Below are 15 oxygen vacancies. Their maximum shift of a host atom, outward shift of the neighbours and defect formation energy come from calculations with SevenNet-0+D3(BJ) in SevenNet 0.13.0.

| crystal | crystal structure | defect | max. shift of a host atom (Å) | mean outward shift of neighbours (Å) | defect formation energy (eV) |
|---|---|---|---|---|---|
| GeO2 | P4_2/mnm | O vacancy, cell of 23 atoms | 0.106 | 0.0 | 2.4 |
| MgZnO2 | P3m1 | O vacancy (site 5 of 6), cell of 47 atoms | 0.116 | 0.0 | 6.1 |
| SrHfO3 | Pnma | O vacancy (site 1 of 2), cell of 39 atoms | 0.148 | 0.0 | 7.9 |
| Ge2CO2 | I-4m2 | O vacancy, cell of 24 atoms | 0.164 | -0.1 | 2.7 |
| K2TaNbO6 | Pmm2 | O vacancy (site 1 of 5), cell of 29 atoms | 0.172 | 0.2 | 5.4 |
| CdO | zinc blende | O vacancy, cell of 31 atoms | 0.228 | -0.2 | 2.7 |
| SnSiO4 | Cmmm | O vacancy (3-fold site), cell of 23 atoms | 0.237 | 0.1 | 4.5 |
| HfTiO4 | Cm | O vacancy (next to 3 Ti), cell of 35 atoms | 0.245 | 0.2 | 4.8 |
| Ba2TiSnO6 | Fm-3m | O vacancy, cell of 29 atoms | 0.286 | 0.0 | 3.9 |
| Ti3N2O3 | Cmcm | O vacancy (3-fold site), cell of 47 atoms | 0.307 | 0.2 | 5.0 |
| Hf2SiGeO8 | I-4 | O vacancy (next to 1 Ge), cell of 23 atoms | 0.417 | -0.4 | 4.3 |
| GeSn3O8 | Pmmm | O vacancy (site 3 of 4), cell of 23 atoms | 0.454 | -0.1 | 4.7 |
| BPO4 | I-4 | O vacancy, cell of 29 atoms | 0.486 | -0.2 | 5.0 |
| Hf3SnO8 | P-43m | O vacancy (3-fold site), cell of 23 atoms | 0.621 | 0.1 | 4.6 |
| Al2CdSnO6 | P-3m1 | O vacancy (next to 1 Al), cell of 29 atoms | 0.739 | 0.6 | 2.5 |

In this table, the defect formation energy and the maximum shift of a host atom do not seem to be related.